**Crystals that contain titanium: bulk modulus and formation energy from calculations**

What you see in the table are the bulk modulus and formation energy of 11 crystals that contain titanium, calculated with PET-OMat-S using UPET. The column with the mean atomic mass needs no calculation at all. You can read it off the formula.

| crystal | structure | mean atomic mass (u) | bulk modulus (GPa) | formation energy (eV/atom) |
|---|---|---|---|---|
| Ti2SiTe6 | C2/m | 98.8 | 19 | -0.46 |
| KTiH3 | cubic perovskite | 18.0 | 42 | -0.07 |
| YTiGa | P4/nmm | 68.8 | 70 | -0.43 |
| Ti2Ni2SiGe | R3m | 52.3 | 150 | -0.71 |
| HfTiB2 | Pmn2_1 | 62.0 | 188 | -0.76 |
| TiTaNbMo3 | Cmm2 | 101.6 | 198 | -0.07 |
| TiNi6Ir2Si3 | Pm | 72.4 | 208 | -0.53 |
| TiMoN | P3m1 | 52.6 | 224 | -0.90 |
| Ti2TaCrC2 | P6_3/mmc | 58.8 | 234 | -0.48 |
| Ti3GaN4 | Pm-3m | 33.7 | 251 | -1.24 |
| ZrTi3Nb2N6 | P3m1 | 42.1 | 264 | -1.48 |

The bulk modulus and the formation energy mostly pull in opposite directions here. Where the bulk modulus is higher, the formation energy is usually lower. Ti2TaCrC2 and HfTiB2 go against the trend. Ti2TaCrC2 has the higher bulk modulus of the two (234 GPa versus 188 GPa), but its formation energy of -0.48 eV/atom is higher than the -0.76 eV/atom we get for HfTiB2. Averaged over the 3 crystals that contain nitrogen, the bulk modulus is 246 GPa. Over the remaining crystals it is 139 GPa. The bulk modulus is highest for ZrTi3Nb2N6 (264 GPa) and lowest for Ti2SiTe6 (19 GPa).